**Worked example: lattice parameter a, band gap and formation energy of crystals of space group I4_1md that contain oxygen**

Using Quantum ESPRESSO at the PBEsol level, we computed the lattice parameter a, band gap and formation energy of 11 crystals of space group I4_1md that contain oxygen. The table collects these results.

| crystal | a (Å) | band gap (eV) | formation energy (eV/atom) |
|---|---|---|---|
| HfWO4 | 6.820 | 0.00 | −2.6417 |
| ScTaO4 | 6.704 | 3.26 | −3.2632 |
| NbVO4 | 6.627 | 0.00 | −2.5899 |
| TaCrO4 | 6.574 | 0.90 | −2.5350 |
| NbCrO4 | 6.571 | 0.62 | −2.4341 |
| HfGeO4 | 6.554 | 1.97 | −2.6005 |
| InIrO4 | 6.547 | 0.00 | −1.0909 |
| IrWO4 | 6.498 | 0.00 | −1.3835 |
| GaIrO4 | 6.335 | 0.00 | −1.2756 |
| AlIrO4 | 6.259 | 0.00 | −1.7763 |
| RuSiO4 | 6.125 | 0.00 | −1.8881 |

The lattice parameter a ranges from 6.125 Å for RuSiO4 to 6.820 Å for HfWO4. Crystals with a larger lattice parameter a mostly have a lower formation energy, although this is a tendency rather than a strict rule.

InIrO4 and RuSiO4 go against this. The lattice parameter a is larger for InIrO4 (6.547 Å) than for RuSiO4 (6.125 Å), whereas the formation energy of InIrO4, −1.0909 eV/atom, is higher than that of RuSiO4, −1.8881 eV/atom. TaCrO4 (6.574 Å) and InIrO4 (6.547 Å) are close in lattice parameter a, yet they stand well apart in formation energy, at −2.5350 eV/atom and −1.0909 eV/atom. A clean trend appears in AlIrO4 6.259 Å, GaIrO4 6.335 Å, InIrO4 6.547 Å: with each step down the group, the lattice parameter a rises.